# A table of effective hole mass, electronic permittivity and birefringence for crystals that contain titanium

Take 11 crystals that contain titanium. Their effective hole mass, electronic permittivity and birefringence were worked out with PBEsol in VASP 6.6.1, and that is what the table shows.

| crystal | structure | hole mass (mₑ) | electronic relative permittivity | birefringence, extraordinary less ordinary index |
|---|---|---|---|---|
| ZrTiPb2O6 | I4/m | 0.66 | 7.588 | 0.02 |
| HfTi3O8 | I-42m | 1.37 | 7.071 | -0.34 |
| TiSnPb2O6 | I4mm | 0.61 | 6.838 | -0.04 |
| La2TiPbO6 | R-3 | 0.81 | 6.366 | -0.09 |
| Ba2TiPbO6 | Fm-3m | 1.12 | 6.139 | 0.00 |
| Zr2HfTiO8 | I-4 | 1.56 | 5.691 | -0.14 |
| ZrHf2TiO8 | I-42m | 1.54 | 5.586 | -0.13 |
| ZrHf2TiO8 | I-4 | 1.55 | 5.574 | -0.14 |
| HfTiO4 | I-4m2 | 2.46 | 5.414 | -0.14 |
| MgTiO3 | R3m | 1.46 | 5.103 | -0.15 |
| Li4Ti2SiGeO10 | P-4m2 | 1.51 | 3.683 | -0.07 |

If you sort by electronic permittivity, the effective hole masses tend to drop as you go, so a higher electronic permittivity mostly goes with a smaller effective hole mass. The tendency does not hold for every pair. Zr2HfTiO8 has the higher electronic permittivity (5.691 against 5.103 for MgTiO3), yet its effective hole mass of 1.56 mₑ is larger than that of MgTiO3, at 1.46 mₑ. Averaged over the 4 crystals that contain lead, the effective hole mass is 0.80 mₑ. For the remaining ones it is 1.64 mₑ.